Bulk modulus, longitudinal speed of sound and elastic constant C13 for a set of crystals that contain tin

For 15 crystals that contain tin, the table gives bulk modulus, longitudinal speed of sound and elastic constant C13. The values come from MACE-MPA-0 calculations that I run in MACE 0.3.16. No calculation goes into the mean atomic mass. The formula fixes it.

```
crystal     structure  bulk modulus (GPa)  mean atomic mass (u)  longitudinal speed of sound (km/s)  C13 (GPa)
CaMoSnO6         P312                94.7                    39                                 5.7      53.70
SnPbB2O6          R-3               109.4                    44                                 5.4      79.77
SrCaSn2O6      P4/mmm               145.7                    46                                 6.8      77.46
Sr3Ru2SnO9     P4/mmm               157.8                    49                                 6.4     110.89
Si3GeSn           R3m                72.6                    55                                 5.5      46.90
Ba3Nb2SnO9     P4/mmm               130.2                    57                                 5.9      72.40
MgSnP          P4/nmm                57.4                    58                                 4.6      33.81
Si2Sn           I-4m2                71.1                    58                                 5.3      57.24
Si6SnPb         P-42m                64.8                    62                                 4.9      52.87
BaSnSO2        P4/mmm                71.7                    64                                 4.9      26.89
Li2Ga2CdSn        R3m                35.2                    64                                 3.4      22.48
Sn4Se3S5          R3m                34.5                    73                                 3.7      14.81
MgHgSn2As4        I-4                46.5                    95                                 3.4      40.35
Ag3Pd3Sn2       P-6m2                96.8                   110                                 3.6      75.01
NiAu2PdSn4      P-3m1                85.4                   129                                 3.5      58.41
```

Crystals with a higher elastic constant C13 mostly have a higher bulk modulus as well, though not without exception. Compare Si2Sn with Si3GeSn. The elastic constant C13 is 57.24 GPa for Si2Sn and 46.90 GPa for Si3GeSn. The bulk modulus is 71.1 GPa and 72.6 GPa. So Si2Sn has the higher elastic constant C13 and yet the lower bulk modulus.

Of the crystals in the table, 6 contain oxygen. Their mean bulk modulus is 118.2 GPa, against 62.7 GPa for the others. Sn4Se3S5 has the lowest bulk modulus, 34.5 GPa, and Sr3Ru2SnO9 the highest, 157.8 GPa.